Using the unnamed code with PBE, we computed the volume per atom and effective electron mass of 13 crystals that contain germanium. The results are listed in the table.

| crystal | structure | volume per atom (Å³) | electron mass (mₑ) |
|---|---|---|---|
| SiGeO4 | C2 | 16.13 | 0.59 |
| Ge4Se7S | C2 | 29.14 | 1.58 |
| HfGe5N8 | Pm | 13.49 | 0.25 |
| MgGeSnO5 | Amm2 | 12.30 | 0.27 |
| ZrHfTiGeO8 | I-4 | 10.81 | 2.39 |
| SiGe3N4O2 | P1 | 13.71 | 0.38 |
| La2SiGeO7 | Cm | 15.62 | 0.56 |
| AlInSiGeO7 | P1 | 11.50 | 0.35 |
| Hf3Ge3N8 | Cc | 14.95 | 0.50 |
| Si14GeSn | P-42m | 21.44 | 0.27 |
| GeSnC2 | P6_3mc | 14.33 | 0.15 |
| Zr2GeO6 | P-3m1 | 10.61 | 1.12 |
| GePb3TeSe3 | Cm | 30.94 | 0.15 |

- No clear relation between volume per atom and effective electron mass could be seen in this table.
- ZrHfTiGeO8 and Zr2GeO6 had almost the same volume per atom (10.81 Å³ and 10.61 Å³), but their effective electron mass differed clearly, at 2.39 mₑ and 1.12 mₑ.
- For the 7 crystals that contain oxygen, the mean volume per atom came to 12.95 Å³, compared with 20.71 Å³ for all the others.